The table below lists the effective hole mass, density and minimum direct gap of 12 crystals that contain sulfur, all calculated with PBE in VASP 6.6.1.

\begin{tabular}{lrrr}
\hline
crystal & hole mass (mₑ) & density (g/cm³) & minimum direct gap (eV) \\
\hline
Be2HgS3 (P6\_3mc) & 0.583 & 4.8 & 1.05 \\
Zn3HgS4 (Cm) & 0.358 & 5.0 & 1.09 \\
AlInS3 (R32) & 0.690 & 3.9 & 1.49 \\
Cd8Te3Se2S3 (Pm) & 0.158 & 5.2 & 0.38 \\
Zn3SO2 (Cmc2\_1) & 0.464 & 4.9 & 1.23 \\
Mg2Zn5Te6S (R3m) & 0.277 & 4.7 & 0.69 \\
ZrHfS4 (P-4m2) & 0.395 & 5.3 & 0.91 \\
Mg2Zn3Hg3S8 (P3m1) & 0.341 & 4.9 & 0.43 \\
Mg2Cd4SeS5 (P3m1) & 0.491 & 4.0 & 1.45 \\
In5PS4Cl2 (Amm2) & 0.300 & 3.7 & 1.07 \\
Sc2PbS4 (Pnma) & 0.642 & 4.6 & 1.76 \\
Au2PbS3 (Cc) & 0.394 & 5.5 & 0.35 \\
\hline
\end{tabular}

Crystals with a larger effective hole mass mostly have a larger minimum direct gap as well, though not in every case. Au2PbS3 and Mg2Zn5Te6S go against this. Au2PbS3 has the larger effective hole mass of the two (0.394 mₑ against 0.277 mₑ), yet its minimum direct gap is smaller: 0.35 eV against 0.69 eV.